Table of volume per atom, band gap and density for crystals that contain oxygen

With LDA in SIESTA, the volume per atom, band gap and density were calculated for 14 crystals that contain oxygen, and the table collects the results. Unlike the other columns, the mean atomic mass is fixed by the formula alone.

\begin{tabular}{lrrrr}
\hline
crystal & volume per atom (Å³) & mean atomic mass (u) & band gap (eV) & density (g/cm³) \\
\hline
TiO2 (P6\_3/mmc) & 23.7 & 26.6 & 3.34 & 1.87 \\
Ca2SeO (P4/mmm) & 19.4 & 43.8 & 1.92 & 3.74 \\
Nb2O5 (Pbam) & 16.2 & 38.0 & 2.41 & 3.89 \\
BeSO4 (F-43m) & 14.7 & 17.5 & 6.12 & 1.98 \\
Ca2In2O5 (Ima2) & 13.7 & 43.3 & 1.11 & 5.25 \\
Y3ScO6 (R3) & 13.2 & 40.8 & 4.50 & 5.14 \\
Sr2HfRuO6 (I4/m) & 12.3 & 55.1 & 0.00 & 7.41 \\
AgNbO3 (cubic perovskite) & 12.1 & 49.8 & 1.31 & 6.81 \\
MoO3 (Cmcm) & 11.9 & 36.0 & 0.00 & 5.03 \\
LiInW2O6 (Fm-3m) & 11.8 & 58.5 & 0.00 & 8.24 \\
LiTaO3 (P4/mbm) & 11.0 & 47.2 & 2.26 & 7.15 \\
ZnRh2O4 (spinel) & 10.7 & 47.9 & 0.89 & 7.44 \\
MgZn4CdO6 (Cmmm) & 9.9 & 41.2 & 0.28 & 6.92 \\
TaPO4 (Cmmm) & 9.3 & 46.0 & 0.00 & 8.24 \\
\hline
\end{tabular}

In the table, the largest volume per atom belongs to TiO2 (23.7 Å³) and the smallest volume per atom to TaPO4 (9.3 Å³). As a tendency, crystals whose density is higher have a smaller volume per atom. A counterexample is LiInW2O6, whose density of 8.24 g/cm³ is higher than the 6.92 g/cm³ of MgZn4CdO6, while its volume per atom, 11.8 Å³, is larger than the 9.9 Å³ found for MgZn4CdO6. The higher density of LiInW2O6 compared with MgZn4CdO6, despite more volume per atom, follows from its heavier atoms, 58.5 u on average against 41.2 u. Density being mean atomic mass divided by volume per atom, the mass difference prevails.